### Crystals of space group Amm2 that contain boron and their volume per atom and density

For 10 crystals of space group Amm2 that contain boron we calculated the volume per atom and density with PET-MAD-S 1.6 in UPET, and the table collects those values. The mean atomic mass is set by the formula alone, and the calculations don't enter into it.

```
crystal,mean atomic mass (u),volume per atom (Å³),density (g/cm³)
CoNiB2,35,7.7,7.49
Al3B5C,16,8.3,3.26
LiBC5,11,8.8,2.09
Al3SiB5,18,9.7,3.12
TaVB2,63,10.2,10.34
Sc2InB3N6,27,10.4,4.28
NaLiB2F8,17,10.9,2.57
TaNbB2,74,11.3,10.81
Al3BAs4,49,20.5,3.96
Al3BSb4,72,26.5,4.53
```

For density, the two ends are TaNbB2 at 10.81 g/cm³ and LiBC5 at 2.09 g/cm³. Now compare mean atomic mass with density: crystals with a higher mean atomic mass mostly have a higher density too. Against the trend, Al3SiB5 has a higher mean atomic mass than Al3B5C, 18 u against 16 u, and a density that is lower, 3.12 g/cm³ against 3.26 g/cm³. Why is Al3SiB5 less dense than Al3B5C when its atoms are heavier? Because each atom occupies 9.7 Å³, against 8.3 Å³ for Al3B5C. Density is mass over volume, so the extra space more than makes up for the extra mass.